## The band gaps of crystals that contain zirconium

For 10 crystals that contain zirconium, the band gaps come from calculations with PBE in SIESTA. The table collects them. The crystal structures were relaxed beforehand with another method, PBEsol. The mean atomic mass comes from the formula, not from the calculations.

| crystal | structure | mean atomic mass (u) | band gap (eV) |
|---|---|---|---|
| ZrSe2 | fluorite | 83.1 | 0.000 |
| ZrZn4As2P2 | P4/mmm | 62.7 | 0.000 |
| Zr4As5P3 | Pm | 69.4 | 0.000 |
| Zr3HfS8 | R-3m | 59.1 | 0.000 |
| Zr3CN2 | P-3m1 | 52.3 | 0.000 |
| ZrHf3S8 | P-42m | 73.6 | 0.786 |
| ZrHfPt2Ge2 | P-4m2 | 134.2 | 1.204 |
| Zr4HfO10 | I4/mmm | 46.9 | 3.353 |
| BaSrZrHfO6 | Pmmm | 59.1 | 3.369 |
| ZrHf2O6 | I4/mmm | 60.5 | 3.520 |

The data give no clear trend between the band gap and the mean atomic mass. The mean band gap is 3.414 eV for the 3 crystals that contain oxygen, and 0.284 eV for the others.

These calculations do not show whether all of these crystals can be made. Some exist only on paper.